We report the calculated maximum zone-centre phonon frequency without LO shift, elastic constant C13, elastic constant C11 and volume per atom of 13 crystals that contain lead. All values come from PET-OMat-S runs in UPET 0.3.1.

| crystal | structure | max. phonon at Γ, no LO shift (cm⁻¹) | C13 (GPa) | C11 (GPa) | volume per atom (Å³) |
|---|---|---|---|---|---|
| Si4SnPbC4 | P3m1 | 835.8 | 34.60 | 257.3 | 15.146 |
| ScVPb2O6 | P4/mmm | 704.1 | 87.39 | 251.2 | 13.014 |
| MnGa2PbO6 | P-6m2 | 696.2 | 78.42 | 88.7 | 12.634 |
| TiRuPb2O6 | P4/mmm | 635.4 | 113.62 | 255.0 | 12.545 |
| LaPb2BiO6 | R-3 | 587.4 | 41.15 | 124.8 | 17.184 |
| SnPbSeO2 | P4/mmm | 530.9 | 29.03 | 195.7 | 18.925 |
| MgSnPbS3 | P3m1 | 265.8 | 45.05 | 85.9 | 23.239 |
| ZnPb2SeS2 | P-3m1 | 230.5 | 43.00 | 50.8 | 24.074 |
| MnCoPb | P6_3/mmc | 210.9 | 44.29 | 134.6 | 15.986 |
| ZnHgPbSe3 | P3m1 | 182.1 | 26.16 | 44.3 | 31.103 |
| SrPbP | P-6m2 | 171.1 | 4.78 | 67.3 | 29.826 |
| Mn2GaAg4Pb | R-3m | 161.0 | 54.34 | 114.3 | 18.358 |
| Cd7Pb | P4/mmm | 100.9 | 31.90 | 46.1 | 24.350 |

Crystals with a higher maximum zone-centre phonon frequency without LO shift tend to have a smaller volume per atom. The trend does not hold for Si4SnPbC4 and TiRuPb2O6. Although the maximum zone-centre phonon frequency without LO shift of Si4SnPbC4 is higher (835.8 cm⁻¹ versus 635.4 cm⁻¹), its volume per atom, 15.146 Å³, is larger than that of TiRuPb2O6, 12.545 Å³. A further exception is SnPbSeO2: its maximum zone-centre phonon frequency without LO shift is higher than that of MnCoPb (530.9 cm⁻¹ against 210.9 cm⁻¹), yet its volume per atom is larger (18.925 Å³ against 15.986 Å³). The mean maximum zone-centre phonon frequency without LO shift is 630.8 cm⁻¹ among the 5 crystals that contain oxygen and 269.8 cm⁻¹ among the others.